## How oxygen vacancies compare in defect formation energy and maximum shift of a host atom

The table below lists the defect formation energy and maximum shift of a host atom of 12 oxygen vacancies, all calculated with MACE-MPA-0 in MACE.

| crystal | crystal structure | defect | defect formation energy (eV) | max. shift of a host atom (Å) |
|---|---|---|---|---|
| BaSnO3 | P4/mmm | O vacancy (site 2 of 2), −3% biaxial strain in the (001) plane, cell of 29 atoms | 4.33 | 0.7 |
| Ga4GeO8 | C2/m | O vacancy (next to 1 Ga and 2 Ge), cell of 25 atoms | 4.48 | 0.3 |
| Ga3InO6 | Cm | O vacancy (site 1 of 6), cell of 29 atoms | 4.55 | 0.3 |
| Zr2HfTiO8 | Cmm2 | O vacancy (site 2 of 4), cell of 23 atoms | 5.55 | 0.3 |
| HfSiO4 | Cmmm | O vacancy (next to 1 Hf and 2 Si), cell of 23 atoms | 5.56 | 0.5 |
| La2Lu2Y2O9 | P3m1 | O vacancy (next to 1 Lu and 3 Y), cell of 44 atoms | 5.93 | 0.2 |
| LaYO3 | Cm | O vacancy (site 1 of 9), cell of 29 atoms | 6.05 | 0.3 |
| Ba2ZrNbO6 | Fm-3m | O vacancy, cell of 29 atoms | 6.21 | 0.1 |
| La2SO2 | P-3m1 | O vacancy, cell of 29 atoms | 6.26 | 0.2 |
| ZrHfO4 | Pc | O vacancy (site 4 of 4), cell of 23 atoms | 6.32 | 0.1 |
| Ca4SbPO | I4mm | O vacancy, cell of 34 atoms | 6.76 | 0.1 |
| Mg3Zn2O5 | R-3m | O vacancy (next to 6 Mg), cell of 39 atoms | 7.14 | 0.0 |

The O vacancy in Mg3Zn2O5 has the highest defect formation energy in the table, at 7.14 eV, and the O vacancy in BaSnO3 the lowest, at 4.33 eV. A higher defect formation energy mostly comes with a smaller maximum shift of a host atom. The O vacancy in HfSiO4 and the O vacancy in Ga4GeO8 go against this trend. The O vacancy in HfSiO4 has the higher defect formation energy (5.56 eV against 4.48 eV), yet its maximum shift of a host atom is larger, at 0.5 Å against 0.3 Å.